## Point defects in crystals that contain oxygen: change in volume per atom and distance to the site's neighbours

Below are the change in volume per atom and distance to the site's neighbours of 15 point defects in crystals that contain oxygen. All values were calculated with SevenNet-l3i5 in SevenNet.

| crystal | crystal structure | defect | change in volume (%) | mean distance to neighbours (Å) |
|---|---|---|---|---|
| MgO2 | Pa-3 | 12.5% B | 10.9 | 1.2997 |
| NbRuO4 | Cmmm | Cl-doped, cell of 24 atoms | 3.4 | 2.4219 |
| Al3GaO6 | R3 | Cl-doped, cell of 40 atoms | 3.4 | 2.2486 |
| Sc2FeBiO6 | R3 | Pb-doped, cell of 40 atoms | 2.9 | 2.2102 |
| Ba3SrTa2O9 | P6_3/m | Se-doped, cell of 30 atoms | 2.8 | 2.8644 |
| ZrO2 | I4_1/amd | Y-doped, cell of 30 atoms | 2.2 | 2.2520 |
| AlGaIn2O6 | P-6m2 | N-doped, cell of 30 atoms | 0.9 | 1.9766 |
| SiGeSn2O8 | Cmmm | In-doped, cell of 24 atoms | 0.8 | 2.1324 |
| Ti3NbO8 | Cmmm | 6.25% N | 0.7 | 1.9713 |
| SrTiO3 | I4/mcm | Se-doped, cell of 40 atoms | 0.7 | 2.0295 |
| Ba3In2SeO5 | P4/mmm | P-doped, cell of 44 atoms | -0.1 | 3.9156 |
| Mg3Zn2CdO6 | P3m1 | N-doped, cell of 36 atoms | -0.2 | 2.0326 |
| AlInO3 | R3c | Zn-doped, cell of 40 atoms | -0.7 | 2.2011 |
| AgO | P4_2/mmc | 12.5% B, −0.8% biaxial strain in the (001) plane | -1.0 | 2.0856 |
| Ba4Ta2O9 | P6_3/m | Sr-doped, cell of 30 atoms | -3.4 | 2.4661 |

The largest distance to the site's neighbours belongs to P-doped Ba3In2SeO5, at 3.9156 Å, while MgO2 with 12.5% B has the smallest, at 1.2997 Å. The change in volume per atom does not follow the distance to the site's neighbours in any clear way for these crystals. With a distance to the site's neighbours of 2.4219 Å, Cl-doped NbRuO4 is very close to Sr-doped Ba4Ta2O9 (2.4661 Å), but its change in volume per atom of 3.4 % differs clearly from the -3.4 % of Sr-doped Ba4Ta2O9. The 3 crystals that contain barium have a mean distance to the site's neighbours of 3.0820 Å, while the others have one of 2.0718 Å.